The table lists the outward shift of the neighbours and maximum gap near the Fermi level of 17 point defects in crystals that contain molybdenum, calculated with rev-vdW-DF2 in VASP.

```
crystal      crystal structure                                                                defect  mean outward shift of neighbours (Å)  max. gap near the Fermi level (eV)
W3MoSe3S5                   Pm                      S-on-Se antisite (next to 3 W), cell of 24 atoms                                   0.0                                0.93
WMoSe4                    Pmmn                                    Mo-on-W antisite, cell of 24 atoms                                   0.0                                0.85
WMoO6                       Pm                                          Mo vacancy, cell of 31 atoms                                  -0.3                                0.85
WMoTe4                   P-6m2                                    W-on-Mo antisite, cell of 24 atoms                                   0.0                                0.75
WMoTe2SeS                   Cm                      Se-on-S antisite (site 1 of 2), cell of 24 atoms                                   0.0                                0.66
MoS2                       R3m  Mo vacancy, −1% biaxial strain in the (0001) plane, cell of 35 atoms                                   0.0                                0.58
W2Mo2TeSe7                  Pm                            Se vacancy (site 6 of 7), cell of 23 atoms                                  -0.1                                0.54
W2Mo2Te5Se3               P3m1                            Te vacancy (site 5 of 5), cell of 35 atoms                                  -0.2                                0.53
WMo3S8                    Pmm2                             S vacancy (site 3 of 4), cell of 23 atoms                                   0.0                                0.41
TaReMo2S8                 Pmm2                     Ta-on-Mo antisite (site 2 of 2), cell of 24 atoms                                   0.0                                0.39
WMoS4                     Pmma                    S vacancy (next to 1 Mo and 2 W), cell of 23 atoms                                   0.0                                0.39
W2Mo2SeS7                 P3m1                             S vacancy (site 2 of 7), cell of 35 atoms                                   0.0                                0.36
WMo3Se8                  P-6m2                            Se vacancy (site 3 of 4), cell of 35 atoms                                   0.0                                0.29
WMo3Te8                  P-6m2                            Te vacancy (site 2 of 4), cell of 35 atoms                                   0.5                                0.28
MoTeSe                   P-6m2                                   Mo-on-Se antisite, cell of 24 atoms                                  -0.1                                0.27
W3MoS8                    Pmm2                             S vacancy (site 4 of 4), cell of 23 atoms                                   0.0                                0.24
Mo2TeSe3                  P3m1                     Mo-on-Se antisite (site 1 of 3), cell of 24 atoms                                  -0.1                                0.23
```

The outward shift of the neighbours shows no clear dependence on the maximum gap near the Fermi level in these data.